The table below gives the static permittivity, elastic constant C11 and lattice parameter a for 9 crystals with the half-Heusler structure. All values were obtained from PBEsol calculations carried out in VASP 6.6.1.

| crystal | static relative permittivity | C11 (GPa) | a (Å) |
|---|---|---|---|
| CsKSe | 7 | 25.8 | 8.02 |
| CsKS | 7 | 30.1 | 7.74 |
| LiMgN | 10 | 270.7 | 4.96 |
| ZrPtSi | 20 | 241.2 | 6.07 |
| HfPdGe | 22 | 203.2 | 6.06 |
| ZrRhAs | 23 | 230.0 | 6.03 |
| TaRuP | 30 | 292.7 | 5.80 |
| TaCoSn | 31 | 332.8 | 5.89 |
| TiCoBi | 34 | 247.1 | 5.95 |

- In general, the lattice parameter a decreases as the elastic constant C11 increases, so that a higher elastic constant C11 mostly goes with a smaller lattice parameter a.
- This trend is not without exceptions. TaCoSn has a higher elastic constant C11 than LiMgN (332.8 GPa against 270.7 GPa), yet its lattice parameter a is larger (5.89 Å against 4.96 Å).
- With a lattice parameter a of 8.02 Å, CsKSe stands at the upper end of the range, while LiMgN, at 4.96 Å, marks the lower end.